### A table of crystals that contain nickel with their mean nearest-neighbour distance, formation energy and maximum zone-centre phonon frequency without LO shift

We list below the mean nearest-neighbour distance, formation energy and maximum zone-centre phonon frequency without LO shift of 9 crystals that contain nickel. None of these numbers is measured: all come from MACE-MPA-0 calculations run in MACE.

| crystal | structure | mean nearest-neighbour distance (Å) | formation energy (eV/atom) | max. phonon at Γ, no LO shift (cm⁻¹) |
|---|---|---|---|---|
| Be2CoNi | Heusler | 2.25 | -0.38 | 444 |
| NiPdSi4 | R-3m | 2.40 | -0.25 | 320 |
| TaNiSi2 | Pmn2_1 | 2.43 | -0.37 | 378 |
| Al8CoNi4Cu | P2/m | 2.44 | -0.54 | 351 |
| La2TiNiS6 | Fm-3m | 2.50 | -1.30 | 391 |
| Zr2Ni2SiGe | Pmn2_1 | 2.52 | -0.85 | 355 |
| FeNi2Rh | F-43m | 2.52 | 0.05 | 201 |
| Ti2TaCo8Ni | Pmm2 | 2.54 | -0.28 | 280 |
| InNiCu | P3m1 | 2.56 | 0.05 | 191 |

Crystals with a higher maximum zone-centre phonon frequency without LO shift mostly have a lower formation energy. One exception: Be2CoNi has a higher maximum zone-centre phonon frequency without LO shift than Zr2Ni2SiGe (444 cm⁻¹ against 355 cm⁻¹), while its formation energy is higher (-0.38 eV/atom against -0.85 eV/atom). The maximum zone-centre phonon frequency without LO shift is highest for Be2CoNi, at 444 cm⁻¹, and lowest for InNiCu, at 191 cm⁻¹.